Results for crystals of four elements: minimum optical phonon frequency, longitudinal speed of sound and Poisson's ratio

Here the calculated minimum optical phonon frequency, longitudinal speed of sound and Poisson's ratio are shown for 18 crystals of four elements. The values come from PET-MAD-S 1.6 calculations carried out in UPET 0.3.1.

| crystal | structure | min. optical phonon at Γ (cm⁻¹) | longitudinal speed of sound (km/s) | Poisson's ratio |
|---|---|---|---|---|
| NaAgICl | P4/mmm | −57.1 | 3.21 | 0.321 |
| CaZn2SbP | Pmmm | −33.6 | 4.41 | 0.294 |
| Mg2Hg4Se3S3 | P3m1 | 18.3 | 3.39 | 0.365 |
| Pb6Te3Se2S | C2/m | 28.3 | 3.04 | 0.288 |
| Tl2BiSbTe4 | C2/m | 34.6 | 2.51 | 0.281 |
| In5SbAs2P2 | I-4m2 | 40.0 | 4.11 | 0.305 |
| GaIn4As3P2 | Imm2 | 47.7 | 4.39 | 0.288 |
| Ca3Hf3Ge2C2 | P-4m2 | 48.2 | 5.00 | 0.231 |
| GaInAsP | P3m1 | 59.5 | 4.70 | 0.276 |
| Li4GeCS6 | Cm | 62.0 | 4.49 | 0.320 |
| Al2GaSbAs2 | I-4m2 | 70.7 | 4.96 | 0.260 |
| Al6SbAs3P2 | Cm | 78.2 | 5.94 | 0.257 |
| Mg2ZnCdS4 | I-42m | 81.8 | 5.33 | 0.343 |
| Ca2Cu2AsP | P-6m2 | 91.5 | 5.45 | 0.212 |
| HfTaNb2N4 | P3m1 | 102.8 | 6.88 | 0.183 |
| Nb2W2CN | P4mm | 112.0 | 5.98 | 0.280 |
| W2MoSi5Ge | Cm | 159.7 | 6.70 | 0.165 |
| V2WCN2 | P3m1 | 167.9 | 7.94 | 0.193 |

The two ends of the minimum optical phonon frequency column are V2WCN2, whose value of 167.9 cm⁻¹ is the highest, and NaAgICl, whose value of −57.1 cm⁻¹ is the lowest. In this table, a higher longitudinal speed of sound mostly goes along with a higher minimum optical phonon frequency.

One exception is CaZn2SbP compared with Tl2BiSbTe4: its longitudinal speed of sound is higher, 4.41 km/s against 2.51 km/s, but its minimum optical phonon frequency of −33.6 cm⁻¹ is lower than the 34.6 cm⁻¹ of Tl2BiSbTe4. A further exception concerns Ca3Hf3Ge2C2 and Li4GeCS6. Ca3Hf3Ge2C2 has the higher longitudinal speed of sound of the two (5.00 km/s against 4.49 km/s), yet its minimum optical phonon frequency of 48.2 cm⁻¹ is lower than the 62.0 cm⁻¹ of Li4GeCS6. Negative entries in the phonon frequency table represent imaginary frequencies. Where such a value appears, the structure is not stable in the form given.